The table lists the defect formation energy and maximum shift of a host atom of 10 point defects in crystals that contain silicon, all calculated with PBEsol in VASP.

```
crystal     crystal structure                                                            defect  defect formation energy (eV)  max. shift of a host atom (Å)
Si7C                     Amm2                                  O interstitial, cell of 33 atoms                        -3.154                           0.38
Sr2Cu2SiGe               Pmm2                                 Si interstitial, cell of 25 atoms                         0.498                           2.69
W2Si3Ge                  P2/m  Ge-on-Si antisite (next to 1 Ge, 4 Si and 5 W), cell of 24 atoms                         0.744                           0.03
CsSi                     Cmcm                                  B interstitial, cell of 37 atoms                         1.535                           0.79
SiSn                       Cm                                 Si interstitial, cell of 25 atoms                         2.102                           1.54
Si2GeSn                  Pmm2                       Si vacancy (next to 4 Ge), cell of 23 atoms                         2.304                           0.42
LaIrSi3                  I4mm                               Ir-on-La antisite, cell of 25 atoms                         4.416                           0.15
SiC                  wurtzite                                Si-on-C antisite, cell of 36 atoms                         4.764                           0.27
ZnSiO3                   C2/m               O vacancy (next to 3 Si and 1 Zn), cell of 29 atoms                         5.697                           0.60
Li2SiO3                Cmc2_1                               Li-on-Si antisite, cell of 36 atoms                        10.120                           0.31
```

The defect formation energy ranges from -3.154 eV for the O interstitial in Si7C to 10.120 eV for the Li-on-Si antisite in Li2SiO3. The maximum shift of a host atom varies from crystal to crystal without any evident link to the defect formation energy. The calculations treat the defects as neutral and take the pure elements as the source and sink of exchanged atoms.